The table lists the maximum zone-centre phonon frequency without LO shift and density of 8 crystals of space group I4/mcm, calculated with LDA in the unnamed plane-wave code.

```
crystal  max. phonon at Γ, no LO shift (cm⁻¹)  density (g/cm³)
Ba3VO5                                  727.5              6.2
Ta2Si                                   441.3             13.9
Ba3HfO5                                 766.9              7.1
Ba3GeO5                                 750.3              6.4
AuPb2                                   140.6             13.8
Ba3TiO5                                 775.7              6.0
Li2Au                                   379.5              7.0
Cd2Au                                   197.5             12.0
```

Where the density is higher, the maximum zone-centre phonon frequency without LO shift is usually lower. Compared with Cd2Au, Ta2Si has a higher density (13.9 g/cm³ against 12.0 g/cm³) but a higher maximum zone-centre phonon frequency without LO shift (441.3 cm⁻¹ against 197.5 cm⁻¹), contrary to the trend. The maximum zone-centre phonon frequency without LO shift is highest for Ba3TiO5 (775.7 cm⁻¹) and lowest for AuPb2 (140.6 cm⁻¹). The density of Ta2Si (13.9 g/cm³) is close to that of AuPb2 (13.8 g/cm³), whereas their maximum zone-centre phonon frequency without LO shift differs clearly, 441.3 cm⁻¹ compared with 140.6 cm⁻¹. The mean maximum zone-centre phonon frequency without LO shift is 755.1 cm⁻¹ among the 4 crystals that contain oxygen and 289.7 cm⁻¹ among the rest.